The table below lists the elastic constant C33 and minimum optical phonon frequency of 16 crystals of space group I4/mmm that contain iron. I calculate all values with PET-OMat-S in UPET 0.3.1.

| crystal | C33 (GPa) | min. optical phonon at Γ (cm⁻¹) |
|---|---|---|
| NaFe2Sb2 | 65.3 | 68.8 |
| TiGa5Fe2 | 122.6 | 98.0 |
| GdFe2Ge2 | 123.9 | 108.7 |
| Al3Fe4 | 160.0 | 129.0 |
| Fe2NiO3 | 190.5 | 131.6 |
| Fe4Pd | 192.1 | 113.7 |
| ScFe5Sn2C2 | 194.4 | -58.5 |
| Al2Fe | 195.2 | 254.1 |
| FePd4Pt3 | 209.2 | 56.4 |
| FeCo4Pt3 | 210.1 | 39.5 |
| La2FeO4 | 211.0 | 29.4 |
| ThFe2Si2 | 214.2 | 128.1 |
| Al2FeNi5 | 225.6 | 112.8 |
| FeCo4Ni4 | 237.9 | 164.0 |
| Fe3Co2 | 244.8 | 164.7 |
| Fe2CoPt5 | 272.8 | 51.5 |

The elastic constant C33 ranges from 65.3 GPa for NaFe2Sb2 up to 272.8 GPa for Fe2CoPt5. Sorting by elastic constant C33 does not bring the minimum optical phonon frequency into any clear order in this set. Fe4Pd has a minimum optical phonon frequency of 113.7 cm⁻¹ and ScFe5Sn2C2 one of -58.5 cm⁻¹, although their elastic constant C33 is almost the same (192.1 GPa and 194.4 GPa). The mean elastic constant C33 is 241.4 GPa among the crystals that contain cobalt (there are 4) and 175.3 GPa among the others.

The negative values in the table mark imaginary frequencies, and an imaginary frequency shows that the structure isn't stable in this form.